# Results for crystals that contain silicon: volume per atom, formation energy and density

This table contains calculated values of volume per atom, formation energy and density for 10 crystals that contain silicon. The calculations used r2SCAN and were carried out in the unnamed plane-wave code.

| crystal | structure | volume per atom (Å³) | formation energy (eV/atom) | density (g/cm³) |
|---|---|---|---|---|
| TiNiSi | Pnma | 12.96 | -0.8723 | 5.753 |
| Zr3Hf4IrSi8 | Pm | 16.75 | -0.7799 | 8.704 |
| Ti2SiC | Pmmn | 13.23 | -0.6508 | 4.262 |
| CoPt5Si5Ge | Pm | 14.14 | -0.5220 | 12.204 |
| Co4PtSi10 | C2/m | 13.10 | -0.4281 | 6.015 |
| ZnAlGaSiAs4 | I-4 | 22.14 | -0.4100 | 4.592 |
| Mg3Si2GeP6 | C2 | 21.15 | -0.4014 | 2.535 |
| Ni4PtSi10 | Immm | 13.63 | -0.3527 | 5.771 |
| Si2GeSn2 | Imm2 | 26.12 | 0.1377 | 4.657 |
| Si3Sn | R3m | 23.53 | 0.1423 | 3.581 |

The highest formation energy in the table belongs to Si3Sn (0.1423 eV/atom), the lowest to TiNiSi (-0.8723 eV/atom). On the whole, formation energy follows volume per atom. Entries with a larger volume per atom mostly show a higher formation energy. Zr3Hf4IrSi8 and Co4PtSi10 deviate from this tendency. Zr3Hf4IrSi8 has the larger volume per atom of the two (16.75 Å³ against 13.10 Å³), yet its formation energy is lower than that of Co4PtSi10 (-0.7799 eV/atom against -0.4281 eV/atom). TiNiSi and Co4PtSi10 have nearly the same volume per atom (12.96 Å³ and 13.10 Å³) but clearly different formation energies (-0.8723 eV/atom and -0.4281 eV/atom).